Calculated minimum direct gap and mean nearest-neighbour distance for films with (11-20) faces

What follows is a table of 17 films with (11-20) faces, each given with its minimum direct gap and mean nearest-neighbour distance. None of these figures was measured: they come from calculations with PBE, carried out in GPAW 26.7.0.

\begin{tabular}{lrrrr}
\hline
crystal & crystal structure & film & minimum direct gap (eV) & mean nearest-neighbour distance (Å) \\
\hline
ZnSnAs2(11-20) & P3m1 & 8.4 Å & 0.5 & 2.52 \\
BaAg2S2(11-20) & P-3m1 & 8.8 Å & 1.1 & 2.67 \\
GaInBiAs(11-20) & R3m & 4.5 Å & 1.4 & 2.58 \\
YBiO3(11-20) & P3m1 & 5.6 Å & 2.4 & 2.15 \\
SrAl2Si2(11-20) & P-3m1 & 8.4 Å & 0.8 & 2.62 \\
Zn2TeS(11-20) & R3m & 8.2 Å & 1.8 & 2.39 \\
Ga2InBiAs2(11-20) & P3m1 & 6.4 Å & 0.3 & 2.60 \\
TiSi3C4(11-20) & P3m1 & 6.3 Å & 1.1 & 1.84 \\
In2AsP(11-20) & R3m & 6.4 Å & 0.9 & 2.59 \\
CaZn2As2(11-20) & P-3m1 & 4.2 Å & 1.5 & 2.57 \\
Ga2AsP(11-20) & R3m & 5.9 Å & 0.7 & 2.41 \\
CuSi2P3(11-20) & P3m1 & 3.7 Å & 1.0 & 2.19 \\
SiSnC2(11-20) & P6\_3mc & 6.7 Å & 0.8 & 1.91 \\
Al2GaP3(11-20) & P3m1 & 5.8 Å & 0.6 & 2.36 \\
Al2PN(11-20) & R3m & 8.7 Å & 1.0 & 2.00 \\
InN(11-20) & wurtzite & 7.1 Å & 0.6 & 2.12 \\
InAuTe2(11-20) & R3m & 4.6 Å & 1.5 & 2.71 \\
\hline
\end{tabular}

Within this set, minimum direct gap and mean nearest-neighbour distance vary without an evident link. The largest minimum direct gap in the table belongs to YBiO3(11-20) (2.4 eV), the smallest to Ga2InBiAs2(11-20) (0.3 eV).